The rows hold 14 crystals of space group F-43m. Their mean nearest-neighbour distance, formation energy and density are calculated values, obtained with r2SCAN in VASP 6.6.1.

```
crystal,mean nearest-neighbour distance (Å),formation energy (eV/atom),density (g/cm³)
TiGeO4,1.757,-2.445,2.23
LaTiAlGeO6,2.047,-2.931,5.72
LaTiRuSnO6,2.113,-2.393,6.86
BaSrHfGeO6,2.115,-3.123,7.49
KNbCdWO6,2.130,-2.240,6.98
MnCoRhGe,2.554,-0.444,9.37
CsHgMoS4,2.602,-0.447,2.71
RbKTiCl6,2.604,-2.088,2.64
Zn2AlPd,2.642,-0.349,7.72
TaAlCoAg,2.678,0.073,10.53
CsKScAgCl6,2.748,-2.045,3.19
Cu2AuSb,2.789,0.244,11.09
Li2InAg,2.835,-0.330,5.60
Cu2AuBi,2.856,0.345,12.34
```

Where the formation energy is higher, the mean nearest-neighbour distance is mostly larger too. TiGeO4 breaks the tendency. With -2.445 eV/atom, its formation energy is higher than the -3.123 eV/atom of BaSrHfGeO6. Its mean nearest-neighbour distance of 1.757 Å is smaller than the 2.115 Å of BaSrHfGeO6. The mean nearest-neighbour distance ranges from 1.757 Å for TiGeO4 to 2.856 Å for Cu2AuBi.